**Crystals that contain rhenium compared by density, mean nearest-neighbour distance and formation energy**

The table lists the density, mean nearest-neighbour distance and formation energy of 12 crystals that contain rhenium, calculated with r2SCAN in VASP.

```
crystal     structure  density (g/cm³)  mean nearest-neighbour distance (Å)  formation energy (eV/atom)
ReC2         P6_3/mmc             11.9                               2.1198                       1.413
AgRe             Cmmm             15.4                               2.6367                       0.708
AgRe2            Fmmm             16.8                               2.6190                       0.461
Re5Mo3         P4/mmm             16.7                               2.6966                       0.121
NbReW            Cmmm             15.9                               2.7193                      -0.099
ZrNbRe2          C2/m             13.8                               2.7668                      -0.140
TiTaNb2Re4       P2/m             15.2                               2.7073                      -0.278
ZrTiRe4        P6_3mc             14.6                               2.7099                      -0.345
TaReWP3            Cm             12.1                               2.4444                      -0.527
ReO3        ReO3 type              7.3                               1.8829                      -1.660
ReMoO6         P4/mbm              5.9                               1.8800                      -1.856
ReWMoO9          P3m1              6.2                               1.8753                      -1.995
```

A higher formation energy usually goes together with a higher density in this table. The trend is broken by ReC2 and NbReW. With 1.413 eV/atom, ReC2 has a higher formation energy than NbReW with -0.099 eV/atom, but the density of ReC2 (11.9 g/cm³) is lower than that of NbReW (15.9 g/cm³). The density ranges from 5.9 g/cm³ for ReMoO6 to 16.8 g/cm³ for AgRe2.